Listed below are mean nearest-neighbour distance, maximum atomic spin moment and surface energy of 15 films with (11-20) faces that contain nickel. Every value was calculated with PBE using VASP.

```
crystal          crystal structure   film  mean nearest-neighbour distance (Å)  max. spin moment of an atom (μB)  surface energy (J/m²)
MgNiO2(11-20)                 R-3m  4.5 Å                                 2.01                              1.18                  1.750
Ni(11-20)                      hcp  7.5 Å                                 2.39                              0.77                  2.180
NiAs2O6(11-20)               P-31m  7.3 Å                                 1.82                              1.60                  1.020
FeCoNi(11-20)                 P3m1  6.0 Å                                 2.39                              2.81                  2.124
NiPt(11-20)                   R-3m  5.4 Å                                 2.53                              0.92                  2.010
MnNiTeSe(11-20)               P3m1  5.8 Å                                 2.44                              3.51                  0.176
CoNiCu(11-20)                 P3m1  6.3 Å                                 2.40                              1.88                  2.032
Ni2Cu(11-20)             CdI2 type  6.3 Å                                 2.42                              0.69                  2.011
NiAg(11-20)                WC type  5.5 Å                                 2.49                              0.53                  1.097
NiCu(11-20)                   R-3m  5.0 Å                                 2.43                              0.49                  1.976
CoNiPd(11-20)                 P3m1  3.9 Å                                 2.40                              2.04                  1.827
FeNiPt(11-20)                 P3m1  5.3 Å                                 2.45                              3.06                  1.947
NiPd(11-20)                   R-3m  4.0 Å                                 2.50                              0.91                  1.716
FeNi(11-20)                WC type  5.0 Å                                 2.43                              2.97                  2.181
FeNi2Pt(11-20)               P-6m2  3.9 Å                                 2.41                              3.00                  1.981
```

Looking at the maximum atomic spin moment alone, the range runs from 0.49 μB for NiCu(11-20) to 3.51 μB for MnNiTeSe(11-20). Here, knowing the mean nearest-neighbour distance of a crystal says little about its maximum atomic spin moment.